Band gaps of crystals of space group P4/mbm

The 8 crystals of space group P4/mbm in the table are listed with their band gaps. These were obtained from calculations with SCAN in VASP. The crystal structures had been relaxed with PBEsol beforehand. The column of mean atomic mass is derived from the formula and is not a result of the calculations.

```
crystal   band gap (eV)  mean atomic mass (u)
WSe3               0.37                   105
NaAsTe2            0.00                    88
SrHfO3             4.20                    63
Sr2NiWO6           0.00                    51
SrSnO3             2.38                    51
SrRuO3             0.00                    47
LiTaO3             2.83                    47
V2Al5              0.00                    34
```

The 5 crystals that contain oxygen have a mean band gap of 1.88 eV. The others have a mean of 0.12 eV. The band gap does not follow the mean atomic mass in any evident way in this table.